Here we collect 8 crystals of space group I4/mcm that contain tellurium. For each one the table gives the band gap and lattice parameter a, calculated with r2SCAN using VASP.

```
crystal   band gap (eV)  a (Å)
Tl4PbTe3          0.458  8.961
In4PbTe3          0.000  8.824
GaTlTe2           0.867  8.586
AlGaTe2           0.579  8.306
GaAgTe2           0.000  8.029
LiGaTe2           0.329  8.024
GaCuTe2           0.000  7.757
SrTe2             0.536  7.068
```

Knowing the band gap of one of these crystals tells you little about its lattice parameter a.